**Summary of mean nearest-neighbour distance, interlayer binding energy, minimum direct gap and layer spacing in sheets that contain sulfur**

Using VASP 6.6.1 with r2SCAN+D3(BJ), we computed mean nearest-neighbour distance, interlayer binding energy, minimum direct gap and layer spacing for 7 sheets that contain sulfur. The values follow.

| crystal | form | mean nearest-neighbour distance (Å) | binding energy of the two layers (J/m²) | minimum direct gap (eV) | layer spacing (Å) |
|---|---|---|---|---|---|
| BiSbTe2S | parallel, Te over Sb | 2.924 | 0.30 | 0.771 | 10.256 |
| Bi2S3 | parallel, S over a deeper S | 2.773 | 0.29 | 1.135 | 9.376 |
| SnSeS | turned 180°, Se over Se | 2.627 | 0.28 | 1.528 | 6.094 |
| GaInS2 | turned 180°, S over a hollow | 2.429 | 0.25 | 1.895 | 7.973 |
| Bi2Te2S | parallel, Te over Te | 3.015 | 0.19 | 1.247 | 11.046 |
| SnS2 | parallel, S over S | 2.566 | 0.16 | 2.144 | 6.683 |
| In2SeS | turned 180°, S over Se | 2.583 | 0.15 | 1.815 | 9.050 |

SnS2 shows the largest minimum direct gap here (2.144 eV), while BiSbTe2S shows the smallest (0.771 eV). Crystals whose mean nearest-neighbour distance is larger tend to have a smaller minimum direct gap. This does not hold for Bi2Te2S and BiSbTe2S. Although Bi2Te2S has the larger mean nearest-neighbour distance (3.015 Å against 2.924 Å), its minimum direct gap of 1.247 eV is larger than the 0.771 eV of BiSbTe2S. Averaged over the 3 crystals that contain bismuth, the minimum direct gap is 1.051 eV. For the rest it is 1.845 eV.